**Crystals of space group P3m1: volume per atom and density**

For 7 crystals of space group P3m1 we list here the volume per atom and density, which were obtained from calculations with LDA, carried out in SIESTA 5.4.2.

```json
[
  {"crystal": "In4TeSe2S", "volume per atom (Å³)": 28.7, "density (g/cm³)": 5.61},
  {"crystal": "AlInAsP", "volume per atom (Å³)": 23.8, "density (g/cm³)": 4.31},
  {"crystal": "TiSn2SeS5", "volume per atom (Å³)": 21.1, "density (g/cm³)": 4.59},
  {"crystal": "Cu2SbBr", "volume per atom (Å³)": 22.6, "density (g/cm³)": 6.04},
  {"crystal": "HfPtSnSe6", "volume per atom (Å³)": 22.8, "density (g/cm³)": 7.82},
  {"crystal": "YScAlN3", "volume per atom (Å³)": 11.0, "density (g/cm³)": 5.10},
  {"crystal": "VGe2Sb", "volume per atom (Å³)": 21.9, "density (g/cm³)": 6.02}
]
```

The density and the volume per atom of these crystals do not appear to be related in any clear way. A crystal's density equals the average mass of its atoms divided by the volume each atom occupies. When these are given in u and Å³, the quotient times 1.6605 is the density in g/cm³. The volumes per atom range from 11.0 Å³ for YScAlN3 up to 28.7 Å³ for In4TeSe2S.